## Band gap and ionisation energy in films with (110) faces

This table gives band gap and ionisation energy for 7 films with (110) faces, all values calculated with PBE+D4 in CP2K. Before these calculations, the structures were relaxed with PBE.

| crystal | crystal structure | film | band gap (eV) | ionisation energy (eV) |
|---|---|---|---|---|
| CuInS2(110) | I-42d | 3.9 Å | 1.350 | 5.4 |
| BaSrCl2F2(110) | Imma | 4.3 Å | 5.534 | 7.5 |
| ZnO(110) | zinc blende | 9.8 Å | 1.165 | 6.0 |
| AlN(110) | rock salt | 7.2 Å | 0.752 | 4.6 |
| NaC(110) | I4_1/acd | 7.2 Å | 3.343 | 5.0 |
| AlAs(110) | zinc blende | 10.1 Å | 0.819 | 5.4 |
| InAs(110) | zinc blende | 8.7 Å | 0.809 | 4.9 |

The ionisation energy broadly follows the band gap: crystals whose band gap is larger mostly have a higher ionisation energy. The tendency does not hold for NaC(110) and ZnO(110): the band gap of NaC(110) is larger (3.343 eV against 1.165 eV), while its ionisation energy is lower (5.0 eV against 6.0 eV). Of the crystals listed, BaSrCl2F2(110) has the highest ionisation energy (7.5 eV) and AlN(110) the lowest ionisation energy (4.6 eV).